Below are 8 crystals of two elements with their density of states near the Fermi level and Fermi velocity, all computed with revPBE using ABINIT 10.8.3. The calculations use structures relaxed previously with PBE.

| crystal | structure | DOS within 0.2 eV of the Fermi level (states/eV per atom) | mean Fermi velocity (×10⁵ m/s) |
|---|---|---|---|
| BAs | rock salt | 0.4 | 12.4 |
| BAs | NiAs type | 0.3 | 11.2 |
| ZnPt | P4/mmm | 0.2 | 11.1 |
| GePb | zinc blende | 0.2 | 7.8 |
| TiW | CsCl type | 1.7 | 4.4 |
| TiNi | CsCl type | 1.4 | 3.3 |
| CaSi | rock salt | 2.0 | 3.0 |
| TiCo | CsCl type | 1.5 | 3.0 |

Mean Fermi velocity: 3.6 ×10⁵ m/s for the 3 crystals that contain titanium, 9.1 ×10⁵ m/s for the remaining ones. Sorting by Fermi velocity roughly reverses the order by density of states near the Fermi level, with lower densities of states near the Fermi level mostly among crystals of higher Fermi velocity. An exception: BAs (rock salt) has a higher Fermi velocity than GePb (12.4 ×10⁵ m/s against 7.8 ×10⁵ m/s), yet its density of states near the Fermi level is higher (0.4 states/eV per atom against 0.2 states/eV per atom).